A table of density and maximum zone-centre phonon frequency without LO shift for crystals that contain arsenic

In this example, SIESTA and PBEsol were used to calculate the density and maximum zone-centre phonon frequency without LO shift for 14 crystals that contain arsenic, and the results are collected in the table below. Strictly speaking, the mean atomic mass is not a result of these calculations but a value that follows from the formula.

```
crystal             density (g/cm³)  mean atomic mass (u)  max. phonon at Γ, no LO shift (cm⁻¹)
InAs (zinc blende)              5.5                    95                                215.05
InAs (wurtzite)                 5.5                    95                                217.79
GaIn2Sb2As (Imm2)               5.6                   103                                224.53
GaAs (zinc blende)              5.2                    72                                267.65
CuAsPI (Pmm2)                   5.9                    74                                295.98
NiAs2 (Pnnm)                    7.1                    70                                296.52
In3SbAsP (P3m1)                 5.3                    95                                303.94
In7As3P4 (R3m)                  5.1                    82                                324.09
AlInSbAs (Pmm2)                 4.9                    85                                328.08
AlGaSbAs (Pmm2)                 4.6                    73                                346.63
VCd2SbAs4 (Pmm2)                5.5                    87                                351.84
AlAs (zinc blende)              3.6                    51                                358.46
ZnGeAsN (P3m1)                  5.6                    57                                517.51
BAs (zinc blende)               5.1                    43                                690.00
```

A quick scan shows that the maximum zone-centre phonon frequency without LO shift ranges from 215.05 cm⁻¹ for InAs (zinc blende) up to 690.00 cm⁻¹ for BAs. One trend stands out: when the maximum zone-centre phonon frequency without LO shift is higher, the mean atomic mass is in most cases lower. Exceptions do occur, such as VCd2SbAs4 compared with GaAs. With 351.84 cm⁻¹ against 267.65 cm⁻¹, VCd2SbAs4 has the higher maximum zone-centre phonon frequency without LO shift, but its mean atomic mass (87 u) is higher than that of GaAs (72 u). A second exception appears when we compare AlInSbAs with NiAs2. Of the two, AlInSbAs has the higher maximum zone-centre phonon frequency without LO shift (328.08 cm⁻¹ against 296.52 cm⁻¹), yet its mean atomic mass is higher than that of NiAs2 (85 u against 70 u). Compare VCd2SbAs4 and AlAs: their maximum zone-centre phonon frequency without LO shift is nearly the same (351.84 cm⁻¹ and 358.46 cm⁻¹), but their mean atomic mass differs clearly (87 u and 51 u).